The volume per atom, density of states near the Fermi level and formation energy of crystals that contain selenium

Calculations with PBE+D3(BJ) in VASP 6.6.1 give the volume per atom, density of states near the Fermi level and formation energy of the 7 crystals that contain selenium listed below.

| crystal | volume per atom (Å³) | DOS within 0.2 eV of the Fermi level (states/eV per atom) | formation energy (eV/atom) |
|---|---|---|---|
| ZrSnTe2Se2 (P2/m) | 28.640 | 0.39 | -0.6251 |
| Zn2Si2Te3Se3 (Cm) | 25.259 | 0.30 | -0.1281 |
| Ti2VTe3Se3 (P3m1) | 22.617 | 0.49 | -0.7654 |
| VSnSe4 (P3m1) | 22.611 | 0.43 | -0.4317 |
| TaSn2SeS5 (P3m1) | 21.639 | 0.24 | -0.6484 |
| Ti3Se4S2 (P3m1) | 19.707 | 0.29 | -1.2192 |
| LiTi3Se6 (P-3m1) | 19.361 | 0.42 | -1.1911 |

In general, the formation energy is higher where the volume per atom is larger, though not in every case. The tendency does not hold for ZrSnTe2Se2 and Zn2Si2Te3Se3. The volume per atom of ZrSnTe2Se2 is larger (28.640 Å³ against 25.259 Å³), but its formation energy is lower (-0.6251 eV/atom against -0.1281 eV/atom).